In the table I have put together the distance to the site's neighbours and change in volume per atom of 12 point defects in crystals that contain germanium. I calculated every value myself in GPAW at the PBEsol level.

```
crystal    crystal structure                      defect  mean distance to neighbours (Å)  change in volume (%)
Ca2CuGe                 Amm2                    16.7% Cd                           2.7096                  2.19
GeB12C2                   Cm  Zn-doped, cell of 30 atoms                           2.1635                  3.42
Ge3N4                 P6_3/m                     12.5% O                           1.9414                  3.79
GeSnTe2                  R3m   C-doped, cell of 32 atoms                           2.8655                 −1.57
TiGe3O8                 Cmmm   F-doped, cell of 24 atoms                           2.0942                  1.47
Si9Ge                    R3m  Sb-doped, cell of 40 atoms                           2.5564                  0.81
Cd4SiGeO8               P3m1                     6.25% F                           1.6669                  2.48
Si2GeC                Pmn2_1                    12.5% Al                           2.0396                  1.12
Ge3C                    P3m1  In-doped, cell of 36 atoms                           2.5206                  0.48
Ti2Si3Ge                P2/c                    8.33% Nb                           2.8531                  0.32
GePb3C2                 P3m1                       25% B                           2.3321                  0.30
Si3Ge2Sn                P3m1  As-doped, cell of 36 atoms                           2.5402                  0.35
```

I found the largest distance to the site's neighbours for C-doped GeSnTe2, at 2.8655 Å, while the smallest belongs to Cd4SiGeO8 with 6.25% F, at 1.6669 Å. As far as I can see, the change in volume per atom tends to be smaller where the distance to the site's neighbours is larger, with some exceptions. I noticed at least one case that does not fit. With 2.7096 Å, the distance to the site's neighbours of Ca2CuGe with 16.7% Cd is larger than the 2.3321 Å of GePb3C2 with 25% B, but the change in volume per atom of Ca2CuGe with 16.7% Cd is larger, at 2.19 % against 0.30 %.